Below: band gaps for 9 crystals that contain gallium, as calculated with AM05 in Quantum ESPRESSO 7.5. Geometry: relaxed with PBEsol prior to the calculations recorded here. Mean atomic masses were taken from the formulas, not from the calculations.

```
crystal,band gap (eV),mean atomic mass (u)
GaPO4 (I-4),4.891,27
ScAl2GaN4 (P-42m),2.938,28
AlGa5P6 (Cm),1.396,47
GaP (zinc blende),1.516,50
AlGaNi6 (P4/mmm),0.000,56
MnGaCo2 (Heusler),0.000,61
Ga2AgAuS4 (I-4),0.324,72
GaInSbP (Pmm2),0.000,84
Ga2In5Sb7 (R3m),0.000,112
```

A higher mean atomic mass tended to go with a smaller band gap in this table. Against this tendency, the band gap of Ga2AgAuS4 (0.324 eV) was larger than that of AlGaNi6 (0.000 eV), even though Ga2AgAuS4 had the higher mean atomic mass (72 u against 56 u).